### Values of work function, density of states near the Fermi level and mean nearest-neighbour distance in films that contain silicon

The table lists the work function, density of states near the Fermi level and mean nearest-neighbour distance of 10 films that contain silicon. All values come from calculations with PBEsol in the unnamed code.

| crystal | crystal structure | film | work function (eV) | DOS within 0.2 eV of the Fermi level (states/eV per atom) | mean nearest-neighbour distance (Å) |
|---|---|---|---|---|---|
| Pt2SiGe(001) | P2_1 | 10.9 Å | 4.691 | 0.38 | 2.414 |
| BaSi2(10-11) | P6/mmm | 14.5 Å | 3.224 | 0.44 | 2.681 |
| ZrSi(100) | Pnma | 6.9 Å | 2.761 | 0.56 | 2.547 |
| Rh2SiGe(010) | Pmc2_1 | 19.3 Å | 4.649 | 0.35 | 2.385 |
| TiVSi4(010) | Amm2 | 6.9 Å | 4.553 | 0.52 | 2.440 |
| NiPt5SiGe3(010) | Amm2 | 5.2 Å | 5.111 | 0.43 | 2.409 |
| ThGaSi(100) | I-4m2 | 8.3 Å | 3.891 | 0.64 | 2.636 |
| NiSi(100) | Pmmn | 8.8 Å | 4.860 | 0.39 | 2.295 |
| Ni2Pd4Si3(010) | Amm2 | 10.6 Å | 4.809 | 0.30 | 2.338 |
| YCu2Si2(100) | I4/mmm | 7.9 Å | 4.222 | 0.44 | 2.449 |

The table shows a tendency for the density of states near the Fermi level to be higher when the mean nearest-neighbour distance is larger. BaSi2(10-11) runs against this trend. Its mean nearest-neighbour distance is larger than that of ZrSi(100) (2.681 Å against 2.547 Å), yet its density of states near the Fermi level is lower (0.44 states/eV per atom against 0.56 states/eV per atom).